# Results for crystals that contain tin: effective electron mass, formation energy and effective hole mass

The calculations used PBEsol as implemented in GPAW 26.7.0. They were carried out for 8 crystals that contain tin. The table gives the resulting effective electron mass, formation energy and effective hole mass.

| crystal | structure | electron mass (mₑ) | formation energy (eV/atom) | hole mass (mₑ) |
|---|---|---|---|---|
| SiSn | zinc blende | 0.13 | 0.14 | 0.09 |
| Ge3Sn3N8 | C2 | 0.12 | 0.08 | 1.47 |
| SnC2O6 | C2 | 0.66 | −1.15 | 2.05 |
| GeSnO4 | P2_1/m | 0.23 | −1.65 | 2.13 |
| SiGe2SnO8 | Cmm2 | 0.25 | −1.94 | 1.35 |
| CaSnO2 | Pmma | 0.24 | −2.05 | 0.45 |
| TiSi2SnO8 | P3 | 2.61 | −2.43 | 1.53 |
| Cs4Sn3PbF12 | Im-3m | 0.34 | −2.45 | 0.23 |

No crystal in the table exceeds the effective electron mass of TiSi2SnO8, which is 2.61 mₑ. None falls below that of Ge3Sn3N8, which is 0.12 mₑ. The table shows a tendency. A higher formation energy usually comes with a smaller effective electron mass. An exception appears with SnC2O6 and CaSnO2. With −1.15 eV/atom, SnC2O6 has the higher formation energy, while CaSnO2 has −2.05 eV/atom. The effective electron mass of SnC2O6, 0.66 mₑ, is larger than the 0.24 mₑ of CaSnO2. The formation energy is almost equal for TiSi2SnO8 and Cs4Sn3PbF12, at −2.43 eV/atom and −2.45 eV/atom. The effective electron mass is not. It is 2.61 mₑ for TiSi2SnO8 and 0.34 mₑ for Cs4Sn3PbF12.